We consider 9 point defects in crystals that contain silicon. Their defect formation energy and maximum shift of a host atom were computed in the unnamed plane-wave code at the PBE level and are listed below.

```
crystal    crystal structure                                      defect  defect formation energy (eV)  max. shift of a host atom (Å)
Si3GeO8                 P2/m  Si vacancy (site 1 of 2), cell of 47 atoms                         13.57                           0.20
V2Si3C5                 P3m1  Si vacancy (site 2 of 3), cell of 39 atoms                          5.75                           0.27
LuScSi2O7                 C2           Lu interstitial, cell of 34 atoms                          3.81                           0.84
W2MoSi6                 Fmmm                 W vacancy, cell of 26 atoms                          3.29                           0.04
Si7Sn                   Pmm2                Sn vacancy, cell of 31 atoms                          3.02                           0.64
ZrTi3Si4                  Pm  Si vacancy (site 2 of 4), cell of 31 atoms                          2.59                           0.14
TiVSi2                  Pmmm                Ti vacancy, cell of 31 atoms                          2.09                           0.13
Si7Ge4Sn                  Cm  Si vacancy (site 6 of 7), cell of 23 atoms                          1.55                           1.90
Si4SnC5                I-4m2   C vacancy (site 3 of 3), cell of 49 atoms                          1.46                           0.21
```

Here the defect formation energy does not follow the maximum shift of a host atom in any clear way.